### Computed volume per atom and formation energy of crystals of space group C2/m

The volume per atom and formation energy in the following table were computed in the unnamed code with PBE, for 16 crystals of space group C2/m. The mean atomic mass in the table is not a result of the calculations. It follows directly from the formula.

```
crystal,mean atomic mass (u),volume per atom (Å³),formation energy (eV/atom)
TiNb2Al8,40.9,16.201,-0.3412
Al4Ir3,97.8,17.402,-0.4843
Co4IrSi10,47.3,13.345,-0.4642
Sc3Ga2InN6,39.4,11.281,-0.8024
Ba2SrCa15,53.5,44.892,0.0199
SiGe6,66.3,23.278,0.0106
AlGa2In3N6,49.6,11.153,0.0698
AlIn6,102.3,26.087,0.0602
NiCu2Pt,95.2,12.690,-0.0938
HfTa2CrW2,160.0,17.362,0.0964
GaBSb2,81.0,20.339,0.5027
Ir3RuSi8,75.2,15.522,-0.4308
Sc2Al3GaN6,27.1,9.701,-1.1601
YSc7N8,32.2,11.905,-1.8497
Ca4VPS8,35.6,21.600,-1.2004
WAs2,111.2,17.302,-0.0580
```

Looking down the columns, the crystals with the higher mean atomic mass usually also have the higher formation energy. This does not hold for Al4Ir3 and AlGa2In3N6. Although Al4Ir3 has a higher mean atomic mass, 97.8 u against 49.6 u, its formation energy of -0.4843 eV/atom is lower than the 0.0698 eV/atom of AlGa2In3N6.

WAs2 and GaBSb2 go against the tendency as well: WAs2 has the higher mean atomic mass (111.2 u against 81.0 u), yet its formation energy of -0.0580 eV/atom is lower than the 0.5027 eV/atom of GaBSb2. GaBSb2 has the highest formation energy in the table, 0.5027 eV/atom, and YSc7N8 the lowest, -1.8497 eV/atom.